We report here the ionisation energy, electron affinity and band gap of 9 films with (100) faces that contain oxygen, as calculated at the PW91 level in GPAW. The structures were not relaxed in this step but had already been optimised with PBE.

\begin{tabular}{lrrrrr}
\hline
crystal & crystal structure & film & ionisation energy (eV) & electron affinity (eV) & band gap (eV) \\
\hline
HfO2(100) & P4\_2/nmc & 21.6 Å & 5.998 & 2.2 & 3.752 \\
SnO2(100) & Pbcn & 4.8 Å & 7.731 & 6.5 & 1.240 \\
AlBiO3(100) & C2/m & 11.8 Å & 5.960 & 3.5 & 2.479 \\
ZrO2(100) & P4\_2/nmc & 9.1 Å & 5.138 & 2.3 & 2.876 \\
SiGeO4(100) & Cmmm & 9.2 Å & 7.854 & 5.5 & 2.318 \\
Ta2O5(100) & Cmmm & 5.8 Å & 6.170 & 4.1 & 2.038 \\
MgCu2O3(100) & Pmmn & 8.1 Å & 4.595 & 4.4 & 0.163 \\
TiSiO4(100) & Cmmm & 15.7 Å & 7.575 & 6.6 & 0.937 \\
SnSiO4(100) & P-42\_1m & 9.1 Å & 7.463 & 5.6 & 1.863 \\
\hline
\end{tabular}

The electron affinity broadly decreases as the band gap increases across the table. This tendency is not without exceptions. SnO2(100) has a larger band gap than MgCu2O3(100) (1.240 eV against 0.163 eV), yet its electron affinity is larger (6.5 eV against 4.4 eV). The largest band gap in the table is that of HfO2(100) (3.752 eV), and the smallest is that of MgCu2O3(100) (0.163 eV).